For 17 sheets that contain antimony we calculated the electron affinity, mean nearest-neighbour distance and band gap with PBEsol, using the unnamed code, and collected the results in the table below.

```
crystal	electron affinity (eV)	mean nearest-neighbour distance (Å)	band gap (eV)
MnSb2F12	6.2	1.92	1.724
BiSbTeS2	4.9	2.79	1.126
Y2Sb4Te9	4.2	2.98	1.001
BiSbTeSeS	4.8	2.79	0.974
Bi5SbTe9	4.4	3.05	0.836
Bi5SbTe2Se7	5.0	2.88	0.749
BiSbTe3	4.4	3.03	0.733
BiSbS3	5.2	2.65	0.693
BiSbTe2Se	4.5	2.97	0.677
Bi4Sb2Te3S6	4.9	2.78	0.663
Sn3BiSb5Te12	4.3	3.04	0.584
SnSb2Te4	4.3	3.04	0.561
Bi2Sb4Te6Se3	4.6	2.92	0.545
Bi2Sb4TeSe8	5.0	2.83	0.542
Bi2Sb4Se9	5.0	2.82	0.501
In2SbAsTe3Se3	5.0	2.72	0.433
Ga2Sb4Te9	4.5	2.85	0.153
```

MnSb2F12 has the largest band gap in the table, at 1.724 eV. The smallest band gap belongs to Ga2Sb4Te9, at 0.153 eV. Knowing the band gap of a crystal in this table tells you little about its mean nearest-neighbour distance.